Volume per atom, formation energy and maximum atomic spin moment of crystals of space group P4_2/mnm

Calculations with PBE+U in VASP give the volume per atom, formation energy and maximum atomic spin moment for the 8 crystals of space group P4_2/mnm in the table below. The mean atomic mass column is read off the formula of each crystal and was not calculated.

```
crystal      volume per atom (Å³)  mean atomic mass (u)  formation energy (eV/atom)  max. spin moment of an atom (μB)
Cs2Rb4Co2O5                  23.7                 61.97                       −1.38                              2.52
MnBi2O6                      13.7                 63.21                       −1.51                              3.33
Na2LiNiO3                    12.6                 22.80                       −1.47                              1.06
Li2CdFeO3                    12.5                 32.88                       −1.65                              3.74
Mn3O2F4                      12.4                 30.31                       −2.55                              4.62
Mn2MoO6                      11.2                 33.54                       −1.98                              3.89
V2ReO6                       11.1                 42.68                       −2.32                              1.93
Li3MnO3                      10.4                 17.68                       −2.13                              3.80
```

Of all the crystals in the table, Cs2Rb4Co2O5 has the highest formation energy, −1.38 eV/atom, and Mn3O2F4 the lowest, −2.55 eV/atom. There is a tendency for the volume per atom and the formation energy to rise together: crystals with a larger volume per atom usually have a higher formation energy. Mn3O2F4 and Li3MnO3 go against the tendency. Although the volume per atom of Mn3O2F4 is larger (12.4 Å³ versus 10.4 Å³), its formation energy is lower than that of Li3MnO3 (−2.55 eV/atom versus −2.13 eV/atom). Take Li2CdFeO3 and Mn3O2F4: their volumes per atom (12.5 Å³ and 12.4 Å³) are close, while their formation energies (−1.65 eV/atom and −2.55 eV/atom) are clearly apart.